For each of 7 crystals that contain oxygen, the table gives the elastic constant C44, longitudinal speed of sound and band gap as calculated with PBEsol in VASP.

```
crystal             C44 (GPa)  longitudinal speed of sound (km/s)  band gap (eV)
CsKNb2O6 (P4/mmm)         100                                7.74          1.375
Sr2MnFeO6 (P4/mmm)        113                                7.31          0.000
MnO2 (Fd-3m)               88                                6.74          0.321
Al2CO (P-4m2)             133                                9.54          0.919
YSbO4 (I4_1/amd)           52                                6.05          2.322
Sr3PbO (Pm-3m)             40                                4.02          0.000
BaNaTi2O6 (P4/mmm)         89                                7.87          0.000
```

As a tendency, a higher elastic constant C44 goes with a higher longitudinal speed of sound. For Sr2MnFeO6 and BaNaTi2O6 the order is different: Sr2MnFeO6 has the higher elastic constant C44 (113 GPa versus 89 GPa), while its longitudinal speed of sound (7.31 km/s) is lower than that of BaNaTi2O6 (7.87 km/s).